# Calculated maximum zone-centre phonon frequency without LO shift, band gap and mean nearest-neighbour distance for crystals that contain caesium

For 8 crystals that contain caesium I calculated the maximum zone-centre phonon frequency without LO shift, band gap and mean nearest-neighbour distance with PBEsol, using Quantum ESPRESSO, and collected the results below.

| crystal | structure | max. phonon at Γ, no LO shift (cm⁻¹) | band gap (eV) | mean nearest-neighbour distance (Å) |
|---|---|---|---|---|
| Cs2HgS2O6 | R-3m | 922.4 | 1.525 | 1.91 |
| CsCl | zinc blende | 111.4 | 4.484 | 3.31 |
| CsAlSe2 | Fd-3m | 374.8 | 0.530 | 2.84 |
| Cs2NaInCl6 | Fm-3m | 285.4 | 3.093 | 2.77 |
| Cs2PdBr6 | Fm-3m | 255.6 | 0.581 | 2.76 |
| CsAgClF | P4/mmm | 325.4 | 0.815 | 2.56 |
| CsClO3 | R3m | 926.4 | 5.187 | 1.85 |
| Cs2TiAg2Te4 | P4_2/mcm | 281.6 | 0.876 | 2.93 |

The maximum zone-centre phonon frequency without LO shift runs from 111.4 cm⁻¹ for CsCl up to 926.4 cm⁻¹ for CsClO3. On the whole, mean nearest-neighbour distance goes down as maximum zone-centre phonon frequency without LO shift goes up: where the maximum zone-centre phonon frequency without LO shift is higher, the mean nearest-neighbour distance tends to be smaller. Compare CsAlSe2 and Cs2PdBr6: CsAlSe2 has a maximum zone-centre phonon frequency without LO shift of 374.8 cm⁻¹ and Cs2PdBr6 one of 255.6 cm⁻¹, so CsAlSe2 has the higher maximum zone-centre phonon frequency without LO shift. Its mean nearest-neighbour distance is larger, though: 2.84 Å for CsAlSe2, 2.76 Å for Cs2PdBr6.

Measured band gaps are usually larger than those calculated with PBEsol.